**Crystals of space group Cm: formation energy, volume per atom and band gap**

The table below lists 7 crystals of space group Cm with their formation energy, volume per atom and band gap, all calculated with rVV10 in the unnamed plane-wave code.

| crystal | formation energy (eV/atom) | volume per atom (Å³) | band gap (eV) |
|---|---|---|---|
| W2Mo3Se7S3 | -0.664 | 20.521 | 0.826 |
| Ge4Sn2Pb2SeS7 | -0.508 | 24.592 | 0.966 |
| WSnSe2S2 | -0.393 | 24.102 | 0.000 |
| WGeSe2S2 | -0.364 | 22.633 | 0.000 |
| WPbSe2S2 | -0.341 | 25.485 | 0.000 |
| ZnSiSe3 | -0.337 | 24.636 | 0.347 |
| Sb6Te4Se4S | -0.216 | 30.561 | 0.186 |

The extremes of the volume per atom are Sb6Te4Se4S at 30.561 Å³ and W2Mo3Se7S3 at 20.521 Å³. There is a tendency for the volume per atom to be larger where the formation energy is higher. The trend breaks for WGeSe2S2 and Ge4Sn2Pb2SeS7. Although WGeSe2S2 has the higher formation energy of the two (-0.364 eV/atom and -0.508 eV/atom), its volume per atom is smaller, at 22.633 Å³ against 24.592 Å³. The calculations do not settle whether each of these crystals can be made. Some are paper structures only.